## Calculated density of states near the Fermi level and work function of films with (11-20) faces

This table holds calculated density of states near the Fermi level and work function for 11 films with (11-20) faces. The calculations used PBE and were run in GPAW 26.7.0.

```
crystal	crystal structure	film	DOS within 0.2 eV of the Fermi level (states/eV per atom)	work function (eV)
Hf5Ta2Nb3C10(11-20)	–	8 Å, Ta at the surface	0.3	3.697
Be(11-20)	hcp	6.8 Å	0.1	4.010
TiAl(11-20)	WC type	7.2 Å	0.9	3.370
PtAs2(11-20)	CdI2 type	5.4 Å	0.5	4.759
ZrTiC2(11-20)	R-3m	8.0 Å	0.4	3.704
Al4CuIr(11-20)	R-3m	4.1 Å	0.7	4.457
InAu2BiSb2(11-20)	R3m	9.3 Å	0.4	4.140
Nb2C(11-20)	CdI2 type	12.5 Å	0.6	3.388
NiAuSn2(11-20)	P-3m1	6.3 Å	0.6	4.276
ZrNbSi2(11-20)	R-3m	3.7 Å	0.6	4.141
MnNiAs2(11-20)	–	7 Å, Mn at the surface	0.7	4.747
```

For these crystals, the work function and the density of states near the Fermi level appear unrelated. For PtAs2(11-20) the work function is 4.759 eV, the largest value here. For TiAl(11-20) it is 3.370 eV, the smallest value.